### Bulk modulus and c-axis product of resistivity and mean free path of crystals of space group P6/mmm

Here we have 6 crystals of space group P6/mmm, and for each one the bulk modulus and c-axis product of resistivity and mean free path were calculated with PBE, using VASP 6.6.1.

```json
[
  {"crystal": "BaLi2", "bulk modulus (GPa)": 11, "c-axis product of resistivity and mean free path (×10⁻¹⁶ Ω m²)": 30.6},
  {"crystal": "TlBi2", "bulk modulus (GPa)": 40, "c-axis product of resistivity and mean free path (×10⁻¹⁶ Ω m²)": 8.6},
  {"crystal": "HgBi2", "bulk modulus (GPa)": 42, "c-axis product of resistivity and mean free path (×10⁻¹⁶ Ω m²)": 8.9},
  {"crystal": "CdBi2", "bulk modulus (GPa)": 44, "c-axis product of resistivity and mean free path (×10⁻¹⁶ Ω m²)": 7.5},
  {"crystal": "AlB2", "bulk modulus (GPa)": 186, "c-axis product of resistivity and mean free path (×10⁻¹⁶ Ω m²)": 6.7},
  {"crystal": "VB2", "bulk modulus (GPa)": 284, "c-axis product of resistivity and mean free path (×10⁻¹⁶ Ω m²)": 6.3}
]
```

- BaLi2 comes out with the largest c-axis product of resistivity and mean free path in the table, 30.6 ×10⁻¹⁶ Ω m², while VB2 has the smallest, 6.3 ×10⁻¹⁶ Ω m².
- If you sort by c-axis product of resistivity and mean free path, the bulk moduli tend to drop as you go, so a larger c-axis product of resistivity and mean free path mostly goes with a lower bulk modulus.
- The tendency does not hold for every pair. HgBi2 has the larger c-axis product of resistivity and mean free path (8.9 ×10⁻¹⁶ Ω m² against 8.6 ×10⁻¹⁶ Ω m² for TlBi2), yet its bulk modulus of 42 GPa is higher than that of TlBi2, at 40 GPa.